## Computed density and formation energy of crystals that contain oxygen

Calculated density and formation energy for 13 crystals that contain oxygen are given in the table. The calculations used SevenNet-0 as implemented in SevenNet 0.13.0. The mean atomic mass requires no calculation beyond the formula itself.

\begin{tabular}{lrrr}
\hline
crystal & density (g/cm³) & mean atomic mass (u) & formation energy (eV/atom) \\
\hline
RbLaZrHfO6 (Amm2) & 6.715 & 59 & -3.2304 \\
SrCaTi2O6 (Pmm2) & 4.326 & 32 & -3.1611 \\
Ba2ScNbO6 (Fm-3m) & 5.836 & 51 & -3.1186 \\
Hf3SnO8 (Cmmm) & 9.760 & 65 & -2.9820 \\
ZrTi2GeO8 (P-1) & 4.829 & 32 & -2.7377 \\
Ti2SnO6 (C222) & 2.671 & 34 & -2.4890 \\
Ba2TiRuO6 (Pmm2) & 6.469 & 52 & -2.4576 \\
Mg3CdO4 (P3m1) & 3.868 & 31 & -2.2163 \\
GaInO3 (R3m) & 6.087 & 47 & -1.4572 \\
SnPbO3 (R3c) & 8.789 & 75 & -1.4383 \\
Pb2TeO5 (C2/c) & 8.343 & 78 & -1.1809 \\
ZnSnO2 (Pmmn) & 6.062 & 54 & -1.0882 \\
InBiSO2 (I4mm) & 7.732 & 78 & -1.0244 \\
\hline
\end{tabular}

The density ranges from 2.671 g/cm³ for Ti2SnO6 to 9.760 g/cm³ for Hf3SnO8. On the whole, the density follows the mean atomic mass: where the mean atomic mass is higher, the density is usually higher too. This does not hold for InBiSO2 and Hf3SnO8. Although the mean atomic mass of InBiSO2 is higher (78 u compared with 65 u), its density is lower (7.732 g/cm³ compared with 9.760 g/cm³). The lower density of InBiSO2 follows entirely from the space its atoms occupy. Its volume per atom is 16.66 Å³, against 11.09 Å³ for Hf3SnO8, and this more than compensates for the higher mean atomic mass, density being mean atomic mass divided by volume per atom. Of the crystals listed, 4 contain titanium. Their mean density is 4.574 g/cm³, while the others have a mean of 7.021 g/cm³.